**Table of maximum gap near the Fermi level and maximum shift of a host atom for magnesium interstitials in crystals that contain oxygen**

The table lists the maximum gap near the Fermi level and maximum shift of a host atom of 9 magnesium interstitials in crystals that contain oxygen. All values were calculated with PBE in VASP.

\begin{tabular}{lrrrr}
\hline
crystal & crystal structure & defect & max. gap near the Fermi level (eV) & max. shift of a host atom (Å) \\
\hline
Mg2Zn3O5 & R3m & Mg interstitial, cell of 31 atoms & 0.5 & 0.820 \\
LiMgVO4 & Cmcm & Mg interstitial, cell of 29 atoms & 2.8 & 1.727 \\
Mg2Zn3CdO6 & P3m1 & Mg interstitial, cell of 37 atoms & 0.4 & 2.389 \\
MgCdSn2O6 & R3 & Mg interstitial, cell of 41 atoms & 1.5 & 0.429 \\
ScAlMgO4 & R3m & Mg interstitial, +0.5\% biaxial strain in the (0001) plane, cell of 29 atoms & 3.7 & 0.437 \\
MgZn2O3 & P3m1 & Mg interstitial, +0.75\% biaxial strain in the (0001) plane, cell of 25 atoms & 1.0 & 2.350 \\
MgZnO2 & P3m1 & Mg interstitial, cell of 33 atoms & 1.0 & 1.743 \\
MgO & P6\_3/mmc & Mg interstitial, cell of 33 atoms & 3.0 & 0.200 \\
Na2MgSiO4 & Pc & Mg interstitial, cell of 33 atoms & 2.9 & 1.605 \\
\hline
\end{tabular}

Of all entries, the Mg interstitial in ScAlMgO4 shows the largest maximum gap near the Fermi level (3.7 eV). The smallest maximum gap near the Fermi level belongs to the Mg interstitial in Mg2Zn3CdO6 (0.4 eV). In this table, the maximum gap near the Fermi level tends to be smaller where the maximum shift of a host atom is larger.

The Mg interstitial in LiMgVO4 has a larger maximum shift of a host atom than the Mg interstitial in Mg2Zn3O5, at 1.727 Å against 0.820 Å. Yet its maximum gap near the Fermi level is larger, at 2.8 eV against 0.5 eV. Likewise, the Mg interstitial in Na2MgSiO4 has a larger maximum shift of a host atom than the Mg interstitial in MgCdSn2O6, at 1.605 Å compared with 0.429 Å. Its maximum gap near the Fermi level of 2.9 eV is nevertheless larger than the 1.5 eV of the Mg interstitial in MgCdSn2O6. The Mg interstitial in LiMgVO4 and the Mg interstitial in MgZnO2 are close in maximum shift of a host atom: 1.727 Å and 1.743 Å. In maximum gap near the Fermi level they are far apart: 2.8 eV and 1.0 eV.